Each of the 6 magnesium-doped crystals that contain oxygen in the table was calculated with r2SCAN+rVV10 using the unnamed code, and the columns give their change in volume per atom and distance to the site's neighbours.

| crystal | crystal structure | defect | change in volume (%) | mean distance to neighbours (Å) |
|---|---|---|---|---|
| ScAlGaInO6 | R3 | Mg-doped, cell of 40 atoms | -0.42 | 2.1116 |
| Ba2CuO2F | R-3m | Mg-doped, cell of 42 atoms | 0.90 | 1.8753 |
| PbTiO3 | P4mm | Mg-doped, cell of 40 atoms | 1.72 | 2.0259 |
| CsLiMoO4 | F-43m | Mg-doped, cell of 28 atoms | 2.46 | 1.8991 |
| YTaO4 | C2/c | Mg-doped, cell of 24 atoms | -1.96 | 2.3341 |
| SrTiO3 | I4/mcm | Mg-doped, cell of 40 atoms | -1.70 | 2.6984 |

The change in volume per atom ranges from -1.96 % for Mg-doped YTaO4 to 2.46 % for Mg-doped CsLiMoO4. The change in volume per atom and the distance to the site's neighbours run roughly against each other: a larger change in volume per atom usually comes with a smaller distance to the site's neighbours. Mg-doped PbTiO3 and Mg-doped Ba2CuO2F go against this trend. Mg-doped PbTiO3 has the larger change in volume per atom of the two (1.72 % against 0.90 %), yet its distance to the site's neighbours, 2.0259 Å, is larger than that of Mg-doped Ba2CuO2F, 1.8753 Å.